Data set of crystals of four elements: density of states near the Fermi level and formation energy

The table below gives density of states near the Fermi level and formation energy for 18 crystals of four elements, calculated with PBEsol using GPAW 26.7.0.

| crystal | structure | DOS within 0.2 eV of the Fermi level (states/eV per atom) | formation energy (eV/atom) |
|---|---|---|---|
| LaTiAl2O6 | P-3m1 | 0.4 | -2.886 |
| Sr2CuAsO6 | Fm-3m | 0.6 | -1.794 |
| Co2CuPtO4 | P2/m | 0.3 | -0.873 |
| TiAlCuIr | F-43m | 0.8 | -0.642 |
| CoPt3Si2Ge2 | Pm | 0.3 | -0.585 |
| TaNbWSi6 | Fmm2 | 0.3 | -0.507 |
| Zn4AuPd2Pt | Pmmm | 0.3 | -0.486 |
| TiAl4CoNi2 | Pmmm | 0.7 | -0.473 |
| NbWSi3Ge | Cm | 0.3 | -0.434 |
| VPdPtSi | Pmc2_1 | 0.8 | -0.387 |
| Li4ZnAg2Sn | R3m | 0.3 | -0.297 |
| SrHfB4C4 | P4/m | 0.1 | -0.248 |
| MnCdCoSi | P4mm | 0.4 | -0.182 |
| CoWSi2Ge2 | P4/mmm | 0.3 | -0.130 |
| Ni3Pt2Si3Ge2 | P3m1 | 0.5 | -0.129 |
| AlCoCuIr | P3m1 | 0.9 | -0.065 |
| MnInNiAu | F-43m | 0.6 | -0.007 |
| TaReSi2Pb2 | C2/m | 0.4 | 0.430 |

The formation energy ranges from -2.886 eV/atom for LaTiAl2O6 to 0.430 eV/atom for TaReSi2Pb2. Knowing the density of states near the Fermi level of a crystal in this table tells you little about its formation energy. The 3 crystals that contain oxygen have a mean formation energy of -1.851 eV/atom. The others have a mean of -0.276 eV/atom.